This table collects volume per atom and minimum direct gap for 14 crystals that contain titanium, each calculated with optB88-vdW in VASP.

| crystal | structure | volume per atom (Å³) | minimum direct gap (eV) |
|---|---|---|---|
| MgTiO3 | R3c | 10.3 | 3.5 |
| Hf3TiO8 | P-43m | 10.8 | 3.4 |
| Zr2HfTiO8 | P-42m | 11.0 | 3.4 |
| CaTiO3 | R3c | 11.5 | 2.9 |
| CdTiO3 | R3c | 11.6 | 2.4 |
| TiO2 | I4_1/amd | 11.6 | 2.4 |
| PbTiO3 | cubic perovskite | 12.3 | 1.6 |
| PbTiO3 | P4mm | 13.0 | 2.4 |
| BaTiO3 | Amm2 | 13.3 | 2.6 |
| BaSrZrTiO6 | F-43m | 13.5 | 2.4 |
| Ba2HfTiO6 | P4/mmm | 13.9 | 1.9 |
| TiCoSb | half-Heusler | 17.0 | 1.7 |
| TiPtSi | half-Heusler | 17.1 | 1.7 |
| HfTiS4 | P-3m1 | 20.9 | 0.4 |

Of all entries, MgTiO3 has the largest minimum direct gap (3.5 eV) and HfTiS4 the smallest (0.4 eV). Crystals with a larger volume per atom mostly have a smaller minimum direct gap.

The trend does not hold for BaSrZrTiO6 and PbTiO3 (cubic perovskite). Although the volume per atom of BaSrZrTiO6 is larger (13.5 Å³ versus 12.3 Å³), its minimum direct gap is larger (2.4 eV versus 1.6 eV). BaTiO3 and CdTiO3 are another exception. BaTiO3 has the larger volume per atom (13.3 Å³ against 11.6 Å³), yet its minimum direct gap is larger, at 2.6 eV compared with 2.4 eV.